# Calculated formation energy and maximum zone-centre phonon frequency without LO shift of crystals of space group P6_3mc

For 9 crystals of space group P6_3mc, the formation energy and maximum zone-centre phonon frequency without LO shift below were calculated with PBEsol in VASP.

```
crystal,formation energy (eV/atom),"max. phonon at Γ, no LO shift (cm⁻¹)"
Ge3C,0.56,614.6
LiRuN,-0.17,654.7
KHgAs,-0.29,147.3
LiCdSb,-0.34,221.0
MgAuSn,-0.37,217.8
ZnTe,-0.40,196.1
TiC,-0.49,707.3
Al2CuIr,-0.53,386.6
ZnO,-1.49,540.5
```

Ge3C has the highest formation energy in the table, 0.56 eV/atom. ZnO has the lowest formation energy, -1.49 eV/atom. No clear link between formation energy and maximum zone-centre phonon frequency without LO shift appears in these data.